# Crystals that contain lead, computed elastic constant C11, mean nearest-neighbour distance, Young's modulus and elastic constant C12

This table holds elastic constant C11, mean nearest-neighbour distance, Young's modulus and elastic constant C12 for 13 crystals that contain lead, all calculated in UPET 0.3.1 at the PET-OMat-S level.

<table>
<tr><th>crystal</th><th>C11 (GPa)</th><th>mean nearest-neighbour distance (Å)</th><th>Young's modulus (GPa)</th><th>C12 (GPa)</th></tr>
<tr><td>KPb2Br5 (I4/mcm)</td><td>28.1</td><td>3.05</td><td>19</td><td>15.83</td></tr>
<tr><td>Al7Pb (P4/mmm)</td><td>70.8</td><td>2.88</td><td>44</td><td>45.01</td></tr>
<tr><td>PbTe (rock salt)</td><td>90.2</td><td>3.29</td><td>46</td><td>10.86</td></tr>
<tr><td>ZnPd4Pb (P-6m2)</td><td>175.5</td><td>2.66</td><td>60</td><td>140.98</td></tr>
<tr><td>Li2LaPb (Heusler)</td><td>77.2</td><td>3.09</td><td>60</td><td>16.34</td></tr>
<tr><td>Pb7Se3S4 (R-3m)</td><td>79.6</td><td>3.04</td><td>63</td><td>26.62</td></tr>
<tr><td>Ge2Pb3Se5 (R-3m)</td><td>80.1</td><td>2.96</td><td>69</td><td>22.98</td></tr>
<tr><td>Y2MnNiPb2 (P-4m2)</td><td>108.5</td><td>2.89</td><td>78</td><td>39.71</td></tr>
<tr><td>PbO (rock salt)</td><td>155.7</td><td>2.63</td><td>94</td><td>56.07</td></tr>
<tr><td>Ca6PbBiN2 (Fm-3m)</td><td>100.3</td><td>2.66</td><td>98</td><td>28.75</td></tr>
<tr><td>LaOs3Pb2 (P6/mmm)</td><td>176.5</td><td>2.88</td><td>106</td><td>103.19</td></tr>
<tr><td>Al2SnPbO6 (Fm-3m)</td><td>226.8</td><td>2.05</td><td>198</td><td>111.52</td></tr>
<tr><td>Si3PbC4 (P3m1)</td><td>338.3</td><td>1.92</td><td>295</td><td>77.76</td></tr>
</table>

Young's modulus ranges from 19 GPa for KPb2Br5 to 295 GPa for Si3PbC4. In most pairs of crystals, the one with the higher Young's modulus also has the higher elastic constant C11. Ca6PbBiN2 and ZnPd4Pb go against this tendency. Ca6PbBiN2 has the higher Young's modulus (98 GPa against 60 GPa), yet its elastic constant C11 is lower: 100.3 GPa against 175.5 GPa. Likewise, Pb7Se3S4 does not follow the tendency when set against PbTe. Its Young's modulus is higher (63 GPa compared with 46 GPa), and still its elastic constant C11 is lower (79.6 GPa compared with 90.2 GPa).